Volume per atom and longitudinal speed of sound computed for crystals that contain cadmium

We calculated the volume per atom and longitudinal speed of sound of 13 crystals that contain cadmium with Stillinger-Weber, using LAMMPS. The results are listed below.

\begin{tabular}{lrrr}
\hline
crystal & structure & volume per atom (Å³) & longitudinal speed of sound (km/s) \\
\hline
Zn3CdSe2S2 & Pm & 22.527 & 5.130 \\
Zn5CdSe4S2 & R3 & 22.563 & 4.942 \\
Cd2SeS & P-4m2 & 26.231 & 4.447 \\
ZnCd2Hg2S5 & Imm2 & 23.832 & 4.256 \\
CdSe & wurtzite & 27.678 & 4.074 \\
Cd3HgTeS3 & Cm & 26.914 & 4.065 \\
Zn3Cd3Te4SeS & P1 & 28.439 & 4.037 \\
Cd3TeSeS & P3m1 & 28.625 & 3.947 \\
Cd3Hg3TeS5 & P3m1 & 26.309 & 3.908 \\
Cd4TeSe3 & Pmm2 & 29.159 & 3.869 \\
ZnCdTe2 & I-42d & 31.064 & 3.598 \\
Cd5HgTe3Se3 & Cm & 30.784 & 3.528 \\
Cd2Hg2Te3S & Pm & 31.350 & 3.237 \\
\hline
\end{tabular}

Compared pair by pair, the crystal whose volume per atom is larger usually has the lower longitudinal speed of sound. The tendency does not hold for CdSe and Cd3Hg3TeS5. Although CdSe has a larger volume per atom (27.678 Å³ against 26.309 Å³), its longitudinal speed of sound of 4.074 km/s is higher than the 3.908 km/s of Cd3Hg3TeS5. Zn3CdSe2S2 has the highest longitudinal speed of sound in the table, 5.130 km/s, and Cd2Hg2Te3S has the lowest longitudinal speed of sound, 3.237 km/s. Averaged over the 8 crystals that contain tellurium, the longitudinal speed of sound is 3.774 km/s. For the rest it is 4.570 km/s.